Here are 11 sheets that contain sulfur, with their mean nearest-neighbour distance and density of states near the Fermi level as calculated with PBEsol using VASP.

| crystal | mean nearest-neighbour distance (Å) | DOS within 0.2 eV of the Fermi level (states/eV per atom) |
|---|---|---|
| HfSnTe2S2 | 2.6386 | 0.252 |
| ZrSnSe2S2 | 2.6062 | 0.163 |
| TaSnS4 | 2.4790 | 0.414 |
| LiTa2S4 | 2.4686 | 0.350 |
| WSnS4 | 2.4267 | 0.285 |
| Mo3Se2S4 | 2.4167 | 0.436 |
| ZrVS4 | 2.4036 | 0.535 |
| NbAsS4 | 2.3944 | 0.151 |
| VFeTe2S2 | 2.3681 | 0.445 |
| PtS | 2.3046 | 0.526 |
| CuS | 2.2700 | 1.036 |

CuS tops the list for density of states near the Fermi level with 1.036 states/eV per atom, while NbAsS4 comes last with 0.151 states/eV per atom. As a rule, the mean nearest-neighbour distance falls as the density of states near the Fermi level rises in this table. Not every pair fits. With a density of states near the Fermi level of 0.414 states/eV per atom, TaSnS4 is ahead of NbAsS4 at 0.151 states/eV per atom, but its mean nearest-neighbour distance of 2.4790 Å is larger than the 2.3944 Å of NbAsS4. The 4 crystals that contain tin have a mean density of states near the Fermi level of 0.278 states/eV per atom, the others one of 0.497 states/eV per atom.